**Band gap and maximum atomic spin moment across a set of crystals of space group R-3**

The table below lists the band gap and maximum atomic spin moment of 8 crystals of space group R-3, all calculated with LDA in GPAW. We did not relax the structures again, since they had already been relaxed with rev-vdW-DF2.

```
crystal,band gap (eV),max. spin moment of an atom (μB)
TiCl3,0.00,0.7
CrSiTe3,0.36,2.8
FeBr3,0.00,3.6
Na2ReI6,0.34,2.0
CrCl3,1.37,2.7
CrSnTe3,0.00,2.8
Ag2ReCl6,0.24,2.0
CrBr3,1.13,2.7
```

For these crystals, the maximum atomic spin moment and the band gap appear to vary independently of each other. Of the crystals in the table, FeBr3 has the largest maximum atomic spin moment, 3.6 μB, and TiCl3 has the smallest, 0.7 μB. Split the table into the 3 crystals that contain chlorine and the rest. The mean maximum atomic spin moment is 1.8 μB in the first group and 2.8 μB in the second.